Calculated values: band gaps of crystals of space group P-4m2 that contain phosphorus

The following table gives calculated band gaps for 12 crystals of space group P-4m2 that contain phosphorus. The calculations used WC as implemented in FLEUR. The crystal structures were relaxed beforehand with PBE. Unlike the other columns, the mean atomic mass derives from the formula rather than from the calculations.

```
crystal	band gap (eV)	mean atomic mass (u)
Al2PN	1.294	24.7
Al2AsP	1.146	40.0
Li2Zn2AsP	0.836	41.8
Al2GaInP4	1.490	45.3
Ni2PCl	0.000	46.0
Ga2PN	0.348	46.1
Ga2AsP	0.691	61.3
GaInP2	0.636	61.6
In2PN	0.000	68.7
Ga2SbP	0.000	73.0
Mn3IrP	0.000	77.6
In2AsP	0.000	83.9
```

Where the mean atomic mass is higher, the band gap is usually smaller. One departure from the trend concerns GaInP2 and Ni2PCl. The mean atomic mass is 61.6 u for GaInP2 and 46.0 u for Ni2PCl, while the band gap is 0.636 eV and 0.000 eV respectively, so the band gap of GaInP2 is larger. Al2GaInP4 and Ni2PCl have nearly the same mean atomic mass (45.3 u and 46.0 u) but clearly different values of the band gap, at 1.490 eV and 0.000 eV.